Calculated density of states near the Fermi level and net spin moment per atom for crystals of space group Imm2

The density of states near the Fermi level and net spin moment per atom of 6 crystals of space group Imm2, calculated at the LDA level with SIESTA, are listed in the table. The geometries used here were obtained from an earlier relaxation with PBE. The mean atomic mass is not a calculated result but follows directly from the chemical formula.

| crystal | DOS within 0.2 eV of the Fermi level (states/eV per atom) | mean atomic mass (u) | net moment per atom (μB) |
|---|---|---|---|
| CdCuSn2O4 | 0.362 | 59.67 | 0.0 |
| BaRu2PbO6 | 0.682 | 64.27 | 0.3 |
| BaCaRu2O6 | 0.767 | 47.55 | 0.3 |
| CoNiPt | 1.028 | 104.24 | 0.9 |
| Fe2CoNi | 1.106 | 57.33 | 1.8 |
| FeCoNi | 1.203 | 57.82 | 1.6 |

As a general tendency, crystals whose net spin moment per atom is larger also have a higher density of states near the Fermi level. One counterexample is found in Fe2CoNi, whose net spin moment per atom is larger than that of FeCoNi (1.8 μB against 1.6 μB) while its density of states near the Fermi level is lower (1.106 states/eV per atom against 1.203 states/eV per atom). The 3 crystals that contain oxygen show a mean net spin moment per atom of 0.2 μB, compared with 1.4 μB for the remaining ones. The upper end of the net spin moment per atom range is occupied by Fe2CoNi (1.8 μB) and the lower end by CdCuSn2O4 (0.0 μB).